# Electron mean free path at 300 K, Drude plasma energy, volume per atom and phonon-limited resistivity at 300 K computed for crystals that contain ruthenium

The table below lists the electron mean free path at 300 K, Drude plasma energy, volume per atom and phonon-limited resistivity at 300 K of 9 crystals that contain ruthenium, all calculated with r2SCAN in the unnamed plane-wave code.

```
crystal    structure  electron mean free path at 300 K (nm)  Drude plasma energy (eV)  volume per atom (Å³)  resistivity from phonons at 300 K (μΩ cm)
Al3PtRu2        Cmmm                                     40                       5.2                  13.5                                          4
Al3Co2Ru      P4/mmm                                     32                       4.5                  12.0                                          6
Al3AuRu2      P4/mmm                                     28                       5.3                  14.0                                          7
Al3CoNiRu       P3m1                                     28                       4.2                  12.1                                          9
Al3NiPtRu       P4mm                                     19                       5.3                  13.1                                         11
RuW             Cmmm                                     12                       4.7                  14.8                                         15
BaRu2As2      I4/mmm                                     10                       3.0                  21.5                                         29
IrRuWMo         Pmmm                                      7                       7.8                  14.7                                         11
Nb2Ru         I4/mmm                                      4                       5.6                  16.5                                         30
```

The phonon-limited resistivity at 300 K tends to follow the volume per atom, being higher for most crystals whose volume per atom is larger. A counterexample is Al3PtRu2, whose volume per atom (13.5 Å³) is larger than that of Al3CoNiRu (12.1 Å³) but whose phonon-limited resistivity at 300 K (4 μΩ cm) is lower than the value for Al3CoNiRu (9 μΩ cm). Taken as a group, the 5 crystals that contain aluminium average 12.9 Å³ in volume per atom, against 16.9 Å³ for all other entries. BaRu2As2 stands out with the largest volume per atom, 21.5 Å³, whereas the smallest value, 12.0 Å³, is found for Al3Co2Ru.